# Crystals of space group P6/mmm compared by densities

We calculate the densities of 9 crystals of space group P6/mmm. We use PBE and run the calculations in the unnamed code. The table below shows the results. No calculation gives the mean atomic mass. We take it from the formula. With PBE, we usually get slightly larger volumes than measured. That makes the densities slightly too low.

| crystal | mean atomic mass (u) | density (g/cm³) |
|---|---|---|
| NbGaSe3 | 79.91 | 4.6 |
| In3P | 93.86 | 6.2 |
| MgB2 | 15.31 | 2.6 |
| PdGe2 | 83.89 | 7.6 |
| TaAgS2 | 88.23 | 6.1 |
| AlSe | 52.98 | 4.5 |
| Cu5Mo | 68.95 | 5.3 |
| Zr2TiS4 | 51.22 | 3.8 |
| BP4 | 26.94 | 2.8 |

- MgB2 shows the lowest density, 2.6 g/cm³. PdGe2 shows the highest, 7.6 g/cm³.
- The table shows a trend. The density is usually higher in crystals whose mean atomic mass is higher.
- Cu5Mo has a mean atomic mass of 68.95 u and a density of 5.3 g/cm³. NbGaSe3 has a higher mean atomic mass, 79.91 u. Its density, 4.6 g/cm³, is nonetheless lower. This pair goes against the trend.
- Compare the volumes per atom: 28.56 Å³ for NbGaSe3 and 21.74 Å³ for Cu5Mo. The extra room in NbGaSe3 more than offsets its heavier atoms. That is why NbGaSe3 is the less dense crystal.